Crystals of space group P3_121, density, band gap and lattice parameter a

The table below gives density, band gap and lattice parameter a for 8 crystals of space group P3_121, all calculated with LDA using CP2K.

```
crystal	density (g/cm³)	band gap (eV)	a (Å)
TiO2	2.3	3.40	5.646
SiS2	2.5	2.05	5.600
B2O3	2.7	6.37	4.296
CO2	3.5	6.17	3.990
SiSe2	4.3	1.29	5.911
Se	5.7	0.27	3.953
CdSe	6.7	0.34	4.111
HgS	9.7	0.00	3.836
```

I see a general tendency for a higher density to go with a smaller lattice parameter a. SiSe2 does not fit the trend. Compared with SiS2, its density is higher (4.3 g/cm³ against 2.5 g/cm³), while its lattice parameter a is larger (5.911 Å against 5.600 Å). The largest lattice parameter a in the table belongs to SiSe2 (5.911 Å), the smallest to HgS (3.836 Å).

With LDA, volumes usually come out slightly too small, which makes the densities slightly too high.